Calculations with rev-vdW-DF2 in CP2K give the minimum direct gap, effective hole mass and ionisation energy of the 6 sheets that contain hafnium listed in the table below. A word on the structures: they were relaxed with PBE+D3(BJ) before the calculations reported here.

```
crystal              form  minimum direct gap (eV)  hole mass (mₑ)  ionisation energy (eV)
ZrHfN2Cl2        2 layers                     2.33           2.054                    6.82
HfSe2            4 layers                     1.42           0.183                    5.67
Hf3Se2S4         2 layers                     0.98           0.222                    6.09
ZrHf2Ti2S10  single layer                     0.96           0.210                    6.39
ZrHf2Se4S2       2 layers                     0.59           0.187                    5.85
Hf2TiS6      single layer                     0.59           0.224                    6.35
```

The effective hole mass tends to follow the ionisation energy. Crystals whose ionisation energy is higher mostly show a larger effective hole mass, though not in every case. Compare ZrHf2Ti2S10 with Hf3Se2S4. The ionisation energy is 6.39 eV for ZrHf2Ti2S10 and 6.09 eV for Hf3Se2S4, so that of ZrHf2Ti2S10 is higher. Even so, the effective hole mass of ZrHf2Ti2S10, 0.210 mₑ, is smaller than that of Hf3Se2S4, 0.222 mₑ. The ionisation energy spans a range from 5.67 eV for HfSe2 up to 6.82 eV for ZrHfN2Cl2.